For 8 crystals that contain strontium, the table gives the elastic constant C44, band gap and shear modulus as calculated with PBE. The calculations were run in GPAW 26.7.0.

| crystal | structure | C44 (GPa) | band gap (eV) | shear modulus (GPa) |
|---|---|---|---|---|
| Sr7Ca | Fm-3m | 11.12 | 0.0 | 6 |
| SrTi2SnO6 | P4/mmm | 95.19 | 1.6 | 96 |
| SrCa3S | Pm-3m | 17.19 | 0.0 | 15 |
| SrAgSeCl | P4/nmm | 14.87 | 1.1 | 16 |
| Ba2SrO3 | P-3m1 | 42.43 | 2.5 | 41 |
| Sr4Sb2O | I4/mmm | 24.45 | 1.0 | 28 |
| SrCaSn2O6 | Fm-3m | 76.96 | 1.3 | 87 |
| SrZrO3 | cubic perovskite | 75.51 | 3.3 | 91 |

The 5 crystals that contain oxygen have a mean band gap of 1.9 eV, the others one of 0.4 eV. As a rule, a higher shear modulus goes with a larger band gap in this table, with some exceptions. Compare SrTi2SnO6 and Ba2SrO3: the shear modulus is higher for SrTi2SnO6 (96 GPa, against 41 GPa), but the band gap is smaller (1.6 eV, against 2.5 eV).